Listed are 19 crystals that contain copper with their density of states near the Fermi level and volume per atom, as calculated with rev-vdW-DF2 in VASP 6.6.1. The mean atomic mass column follows directly from each formula and was not calculated.

| crystal | structure | DOS within 0.2 eV of the Fermi level (states/eV per atom) | mean atomic mass (u) | volume per atom (Å³) |
|---|---|---|---|---|
| Cu2ZnSnSe4 | P4mm | 0.49 | 78.38 | 23.422 |
| InCuSn | I4mm | 0.45 | 99.03 | 21.039 |
| CuAu2Sn | P-6m2 | 0.34 | 144.05 | 20.001 |
| CuPd2Sn | P-6m2 | 0.40 | 98.77 | 18.130 |
| InCuSi | I4mm | 0.41 | 68.82 | 17.383 |
| LaCu2Si2 | I4/mmm | 0.28 | 64.43 | 17.022 |
| ZnCuSn2O4 | P4mm | 0.29 | 53.79 | 16.641 |
| NiCuAgSn | Pmn2_1 | 0.43 | 87.20 | 15.127 |
| Ti2CuMo | P4/mmm | 0.98 | 63.81 | 15.008 |
| CuPt7 | Fm-3m | 1.24 | 178.64 | 14.985 |
| CuGe2SnO5 | P3m1 | 0.26 | 45.28 | 14.755 |
| CdCu2SnO4 | P4mm | 0.30 | 52.78 | 14.066 |
| AlCu | NiAs type | 0.27 | 45.26 | 13.545 |
| CdCuO2 | P4/nmm | 0.31 | 51.99 | 12.920 |
| ZnCu | NiAs type | 0.31 | 64.46 | 12.861 |
| CuO2 | I4_1/amd | 1.02 | 31.85 | 10.857 |
| Co3Ni2Cu | P-3m1 | 1.09 | 59.62 | 10.768 |
| CuO2 | rutile | 0.97 | 31.85 | 9.597 |
| CoCuO4 | Amm2 | 0.73 | 31.08 | 9.117 |

The density of states near the Fermi level varies without clear regard to the volume per atom. For NiCuAgSn and Ti2CuMo, the volume per atom is nearly equal (15.127 Å³, 15.008 Å³), whereas the density of states near the Fermi level is clearly not (0.43 states/eV per atom, 0.98 states/eV per atom).